### Summary of volume per atom and density for crystals of the Cu3Au type

This table holds calculated volume per atom and density for 12 crystals of the Cu3Au type, obtained with PBE in the unnamed plane-wave code. Unlike the other columns, the mean atomic mass was fixed by the formula alone.

```json
[
  {"crystal": "ZrB3", "mean atomic mass (u)": 31, "volume per atom (Å³)": 10.1, "density (g/cm³)": 5.09},
  {"crystal": "CrOs3", "mean atomic mass (u)": 156, "volume per atom (Å³)": 13.8, "density (g/cm³)": 18.76},
  {"crystal": "PdOs3", "mean atomic mass (u)": 169, "volume per atom (Å³)": 14.4, "density (g/cm³)": 19.47},
  {"crystal": "GaOs3", "mean atomic mass (u)": 160, "volume per atom (Å³)": 14.6, "density (g/cm³)": 18.25},
  {"crystal": "TiPt3", "mean atomic mass (u)": 158, "volume per atom (Å³)": 15.4, "density (g/cm³)": 17.09},
  {"crystal": "SrOs3", "mean atomic mass (u)": 165, "volume per atom (Å³)": 17.6, "density (g/cm³)": 15.57},
  {"crystal": "Hf3B", "mean atomic mass (u)": 137, "volume per atom (Å³)": 17.6, "density (g/cm³)": 12.91},
  {"crystal": "BaMn3", "mean atomic mass (u)": 76, "volume per atom (Å³)": 20.3, "density (g/cm³)": 6.19},
  {"crystal": "Sn3C", "mean atomic mass (u)": 92, "volume per atom (Å³)": 22.3, "density (g/cm³)": 6.84},
  {"crystal": "SbSe3", "mean atomic mass (u)": 90, "volume per atom (Å³)": 22.3, "density (g/cm³)": 6.67},
  {"crystal": "Sb3S", "mean atomic mass (u)": 99, "volume per atom (Å³)": 24.6, "density (g/cm³)": 6.69},
  {"crystal": "SnSb3", "mean atomic mass (u)": 121, "volume per atom (Å³)": 27.8, "density (g/cm³)": 7.22}
]
```

Crystals with a higher mean atomic mass mostly had a higher density as well. One exception was SrOs3: its mean atomic mass was higher than that of CrOs3 (165 u against 156 u), yet its density was lower (15.57 g/cm³ against 18.76 g/cm³). Although the atoms of SrOs3 were heavier, its volume per atom of 17.6 Å³, against 13.8 Å³ for CrOs3, made it the less dense of the two. Taken as a group, the 4 crystals that contain osmium averaged 18.01 g/cm³ in density, the remaining ones 8.59 g/cm³. For density, the extremes were PdOs3 at 19.47 g/cm³ and ZrB3 at 5.09 g/cm³.

PBE usually gives volumes slightly larger than measured, and so densities slightly too low.